**Point defects in crystals that contain aluminium: calculated substitution energy, change in volume per atom, density of states near the Fermi level and distance to the site's neighbours**

The table below lists the substitution energy, change in volume per atom, density of states near the Fermi level and distance to the site's neighbours of 7 point defects in crystals that contain aluminium. All values were calculated with PBEsol in the unnamed code.

| crystal | crystal structure | defect | substitution energy (eV) | change in volume (%) | DOS within 0.4 eV of the Fermi level (states/eV per atom) | mean distance to neighbours (Å) |
|---|---|---|---|---|---|---|
| Al7Cu | P2/m | Sn-doped, cell of 32 atoms | 0.679 | 1.975 | 0.40 | 2.93 |
| AlRu | CsCl type | Sn-doped, cell of 32 atoms | 1.071 | 1.967 | 0.64 | 2.76 |
| Al3Pt2 | P-3m1 | Ga-doped, −0.8% biaxial strain in the (0001) plane, cell of 45 atoms | 0.610 | 0.026 | 0.19 | 2.80 |
| AlPt3 | Cu3Au type | Si-doped, cell of 32 atoms | 1.093 | -0.168 | 0.55 | 2.73 |
| TiAlCu2 | Heusler | Mn-doped, cell of 32 atoms | 1.210 | -0.479 | 0.43 | 2.56 |
| MnAl2FeRh4 | P4/mmm | Co-doped, cell of 32 atoms | 0.805 | -0.528 | 0.61 | 2.57 |
| Ti2AlC | P6_3/mmc | O-doped, cell of 32 atoms | -3.663 | -0.942 | 0.41 | 2.09 |

- Crystals with a larger change in volume per atom generally also had a larger distance to the site's neighbours.
- This did not hold for Sn-doped AlRu and Ga-doped Al3Pt2. The change in volume per atom of Sn-doped AlRu, 1.967 %, exceeded that of Ga-doped Al3Pt2, 0.026 %, but the distance to the site's neighbours of Sn-doped AlRu was smaller, at 2.76 Å against 2.80 Å.
- Of the crystals in the table, Sn-doped Al7Cu had the largest distance to the site's neighbours, at 2.93 Å, and O-doped Ti2AlC the smallest, at 2.09 Å.

Only neutral defects were considered, and the pure elements served as the reservoir for exchanged atoms.